Each row of the table is one of 6 crystals of space group P2/m. The columns hold effective hole mass, band gap, volume per atom and lattice parameter b. These were obtained from calculations with rev-vdW-DF2 in VASP 6.6.1.

```json
[
  {"crystal": "CdPbCl4", "hole mass (mₑ)": 1.387, "band gap (eV)": 3.24, "volume per atom (Å³)": 27.71, "b (Å)": 4.03},
  {"crystal": "CdPbBr4", "hole mass (mₑ)": 1.179, "band gap (eV)": 2.57, "volume per atom (Å³)": 32.12, "b (Å)": 4.16},
  {"crystal": "MgZnI4", "hole mass (mₑ)": 0.695, "band gap (eV)": 1.88, "volume per atom (Å³)": 33.07, "b (Å)": 4.10},
  {"crystal": "HfPtS4", "hole mass (mₑ)": 0.582, "band gap (eV)": 0.66, "volume per atom (Å³)": 20.30, "b (Å)": 3.60},
  {"crystal": "Sn2Se3S", "hole mass (mₑ)": 0.702, "band gap (eV)": 0.48, "volume per atom (Å³)": 25.46, "b (Å)": 3.82},
  {"crystal": "GeBiSbTe4", "hole mass (mₑ)": 0.068, "band gap (eV)": 0.37, "volume per atom (Å³)": 31.86, "b (Å)": 4.32}
]
```

The largest effective hole mass in the table is that of CdPbCl4, 1.387 mₑ. The smallest is that of GeBiSbTe4, 0.068 mₑ. The effective hole mass and the band gap mostly rise together. Where the effective hole mass is larger, the band gap is usually larger too. Compare Sn2Se3S with MgZnI4. The effective hole mass is 0.702 mₑ for Sn2Se3S and 0.695 mₑ for MgZnI4, so it is larger for Sn2Se3S. The band gap is 0.48 eV for Sn2Se3S and 1.88 eV for MgZnI4, which is smaller for Sn2Se3S. For MgZnI4 the effective hole mass is 0.695 mₑ, and for Sn2Se3S it is 0.702 mₑ. These are close. The band gap is 1.88 eV and 0.48 eV, which is a clear difference.